We calculated the distance to the site's neighbours, change in volume per atom and substitution energy of 10 point defects in crystals that contain molybdenum with PBEsol, using the unnamed plane-wave code. The values are collected below.

\begin{tabular}{lrrrrr}
\hline
crystal & crystal structure & defect & mean distance to neighbours (Å) & change in volume (\%) & substitution energy (eV) \\
\hline
TaMoN2 & P-6 & Sn-doped, cell of 36 atoms & 2.267 & 2.04 & 3.31 \\
HfMoAs2 & Imm2 & Sb-doped, cell of 36 atoms & 2.726 & 1.12 & 1.00 \\
WMo & Pmm2 & Zr-doped, cell of 32 atoms & 2.770 & 0.74 & -0.24 \\
Al5Mo & R-3c & Ga-doped, cell of 48 atoms & 2.789 & 0.00 & 0.23 \\
OsMo3 & Pm-3n & Ru-doped, cell of 32 atoms & 2.762 & -0.09 & 0.14 \\
GaMo2C & P6\_3/mmc & Si-doped, cell of 32 atoms & 2.847 & -0.40 & -0.11 \\
CaMoO4 & I4\_1/a & V-doped, cell of 48 atoms & 1.724 & -0.45 & 1.28 \\
MoB4 & Immm & C-doped, cell of 25 atoms & 1.819 & -0.73 & 1.82 \\
Ir3Mo & P6\_3/mmc & Co-doped, cell of 24 atoms & 2.686 & -1.00 & 0.41 \\
MoSi2 & P6\_222 & B-doped, cell of 27 atoms & 2.538 & -1.57 & 1.31 \\
\hline
\end{tabular}

The substitution energy is highest for Sn-doped TaMoN2 and lowest for Zr-doped WMo, with values of 3.31 eV and -0.24 eV. There is a general tendency for the distance to the site's neighbours to be smaller in crystals where the substitution energy is higher. Compare Sn-doped TaMoN2 and V-doped CaMoO4: the substitution energy of Sn-doped TaMoN2 is higher (3.31 eV against 1.28 eV), while its distance to the site's neighbours of 2.267 Å is larger than the 1.724 Å of V-doped CaMoO4.

All defects are treated as neutral. Defect energies refer to exchange of atoms with the pure elements.